### Crystals that contain cobalt: volume per atom, Poisson's ratio and Young's modulus

The following values of the volume per atom, Poisson's ratio and Young's modulus refer to 15 crystals that contain cobalt and were obtained from PET-OMat-S calculations performed with UPET 0.3.1.

```
crystal	structure	volume per atom (Å³)	Poisson's ratio	Young's modulus (GPa)
Fe3CoB4	Pm	7.9	0.27	365
Co3NiSi2	P2_1/m	10.7	0.30	257
Co3Ni2Ru	Pmmm	11.4	0.29	243
CoNi5CuPt	I2_12_12_1	11.6	0.32	216
Fe8Co4Ni3Pd	Pmm2	11.6	0.37	117
Co2NiIr	P3m1	12.1	0.29	266
TaCo4W	F-43m	12.3	0.28	304
Co3Pd2RuSi3	Amm2	12.5	0.33	205
CoNiPtRu	Pmmm	12.9	0.29	265
Al2CoCu2	R3m	13.0	0.32	129
ZnCo4Pb	P-6m2	13.6	0.39	81
Al6Co2Ni	P-31m	13.7	0.32	126
CoPtSi	half-Heusler	14.0	0.35	176
CoW4P	P4/mcc	14.2	0.34	265
Co2AuPdGe4	Pm	15.5	0.35	115
```

With 0.39, ZnCo4Pb shows the highest Poisson's ratio of the set, while Fe3CoB4, with 0.27, shows the lowest. A tendency can be seen for the Poisson's ratio to be lower in those crystals whose Young's modulus is higher. An exception is CoW4P compared with CoNi5CuPt: its Young's modulus is higher, 265 GPa against 216 GPa, yet its Poisson's ratio, 0.34, is higher than the 0.32 of CoNi5CuPt. Co3Pd2RuSi3 and Al2CoCu2 likewise depart from the tendency: Co3Pd2RuSi3 has the higher Young's modulus (205 GPa against 129 GPa), but its Poisson's ratio of 0.33 is higher than that of Al2CoCu2, which is 0.32.